# Computed maximum zone-centre phonon frequency without LO shift, transverse speed of sound and Poisson's ratio, crystals of space group P3m1

Below are calculated values of maximum zone-centre phonon frequency without LO shift, transverse speed of sound and Poisson's ratio for 9 crystals of space group P3m1. All calculations used PET-MAD-S 1.6 in UPET.

```
crystal     max. phonon at Γ, no LO shift (cm⁻¹)  transverse speed of sound (km/s)  Poisson's ratio
Al2GaSbP2                                 419.74                              3.23           0.2638
K2Pb2SbP                                  237.91                              1.72           0.2396
VW2CN2                                    655.79                              3.75           0.2508
LuMgCuAs2                                 309.23                              2.54           0.2258
Cd5Hg3SeS7                                294.59                              1.54           0.3870
GePb3C2                                   467.46                              1.77           0.3006
In3P2N                                    515.81                              2.54           0.3125
Mo3Si5C8                                  838.80                              4.77           0.2774
GeSn3C2                                   597.70                              2.67           0.2800
```

- As a rule, the maximum zone-centre phonon frequency without LO shift is higher for the crystals whose transverse speed of sound is higher.
- The tendency does not hold for Al2GaSbP2 and In3P2N. Although Al2GaSbP2 has the higher transverse speed of sound, 3.23 km/s against 2.54 km/s, its maximum zone-centre phonon frequency without LO shift of 419.74 cm⁻¹ is lower than the 515.81 cm⁻¹ of In3P2N.
- Of all entries, Mo3Si5C8 has the highest maximum zone-centre phonon frequency without LO shift (838.80 cm⁻¹). The lowest belongs to K2Pb2SbP (237.91 cm⁻¹).
- Averaged over the 4 crystals that contain carbon, the maximum zone-centre phonon frequency without LO shift is 639.94 cm⁻¹. Over the remaining crystals it is 355.46 cm⁻¹.